## Crystals that contain germanium: minimum direct gaps

We calculated the minimum direct gaps of 8 crystals that contain germanium with HSE06@PBE, using GPAW 26.7.0, and the results are listed below. Before running these calculations, we relaxed all structures with r2SCAN. Unlike the other columns, the mean atomic mass is taken from the formula and not from the calculations.

```
crystal     structure  minimum direct gap (eV)  mean atomic mass (u)
Si2Ge3Sn           Cc                      1.1                 65.46
BaHgGeSe4        Ama2                      2.2                103.78
SiGe5N8         F-43m                      3.2                 35.95
SiGeSn2O8         I-4                      3.5                 38.84
HfSi3Ge2N8         Pm                      4.0                 37.15
Sr2MgGe2O7    P-42_1m                      5.6                 38.07
HfSi2GeO8          P3                      6.5                 36.27
ZrSi2GeO8          C2                      6.5                 29.00
```

Averaged over the 4 crystals that contain oxygen, the minimum direct gap is 5.5 eV, compared with 2.6 eV for the rest. On the whole, a larger minimum direct gap goes with a lower mean atomic mass in this table. Expect some exceptions. The tendency does not hold for Sr2MgGe2O7 and SiGe5N8. The minimum direct gap of Sr2MgGe2O7 is 5.6 eV and that of SiGe5N8 is 3.2 eV, but the mean atomic mass of Sr2MgGe2O7 (38.07 u) is higher than that of SiGe5N8 (35.95 u).